## Defect formation energy, gap between filled and empty levels and maximum shift of a host atom of selenium vacancies

Using GPAW with PBE, the defect formation energy, gap between filled and empty levels and maximum shift of a host atom were calculated for 12 selenium vacancies. The table below shows what came out.

```
crystal	crystal structure	defect	defect formation energy (eV)	gap between filled and empty levels (eV)	max. shift of a host atom (Å)
Na2SeO4	Fddd	Se vacancy, cell of 27 atoms	10.6	1.86	0.37
Ga2SeS	–	Se vacancy, sheet, cell of 47 atoms	2.1	1.64	0.55
B2SeC	R3m	Se vacancy, cell of 27 atoms	0.4	1.48	0.33
TaCu3Se4	P-43m	Se vacancy, cell of 31 atoms	3.6	1.32	0.30
Al2GaInSe4	–	Se vacancy (next to 2 Al and 1 Ga), sheet, cell of 31 atoms	3.2	1.12	0.43
Mo3Se2S4	–	Se vacancy, sheet, cell of 35 atoms	2.4	1.03	0.10
LiGaSe2	R3m	Se vacancy (next to 3 Ga and 1 Li), cell of 27 atoms	2.6	0.91	2.24
KNaLi2Se2	P4mm	Se vacancy (site 2 of 2), cell of 23 atoms	4.2	0.55	0.17
HfSn2Se2S4	–	Se vacancy (next to 3 Sn), sheet, cell of 26 atoms	0.8	0.51	0.53
Pb2SeS	R-3m	Se vacancy, cell of 27 atoms	2.2	0.46	0.08
TeSe5	P1	Se vacancy (site 1 of 5), cell of 29 atoms	1.2	0.00	0.26
HfSiSe	P4/nmm	Se vacancy, cell of 23 atoms	3.6	0.00	0.03
```

The defect formation energy spans a range from 0.4 eV for the Se vacancy in B2SeC up to 10.6 eV for the Se vacancy in Na2SeO4. These are the lowest and highest values in the table. It is natural to ask whether the defect formation energy and the maximum shift of a host atom are linked. For the crystals in this table, there is no clear sign that they are.

The defect energies below assume that atoms are exchanged with the pure elements. The defects themselves are neutral.